Calculated band gaps of crystals that contain lanthanum

The table lists the band gaps of 8 crystals that contain lanthanum, calculated with AM05 in SIESTA 5.4.2. The geometries used here were taken from earlier relaxations with LDA. The values of mean atomic mass were taken from the formulas and were not part of the computed results.

| crystal | structure | band gap (eV) | mean atomic mass (u) |
|---|---|---|---|
| Ca2LiLaTi4O12 | I4/mmm | 1.94 | 30 |
| Ba2LiLaTi4O12 | I4/mmm | 1.87 | 40 |
| La2GaAg4Pb | R-3m | 0.00 | 123 |
| La2AlRuO6 | P4/mmm | 0.00 | 50 |
| La2TiBiO6 | Fm-3m | 0.00 | 63 |
| LiLaTi4Pb2O12 | I4/mmm | 1.94 | 47 |
| La2TiRuO6 | Fm-3m | 0.20 | 52 |
| Sr2LiLaTi4O12 | I4/mmm | 1.91 | 35 |

In the series Ca2LiLaTi4O12 1.94 eV, Sr2LiLaTi4O12 1.91 eV, Ba2LiLaTi4O12 1.87 eV, where only one element changed down a group, the band gap decreased at each step. The band gap tended to be smaller where the mean atomic mass was higher, with some exceptions. The trend was broken by LiLaTi4Pb2O12 and Sr2LiLaTi4O12: although the mean atomic mass was higher for LiLaTi4Pb2O12 (47 u) than for Sr2LiLaTi4O12 (35 u), the band gap of LiLaTi4Pb2O12 was larger, at 1.94 eV against 1.91 eV.

Band gaps obtained with AM05 usually fall short of measured values. Not all of the crystals considered here are known to be accessible in practice, since some exist only on paper, and calculations of this kind do not settle the question.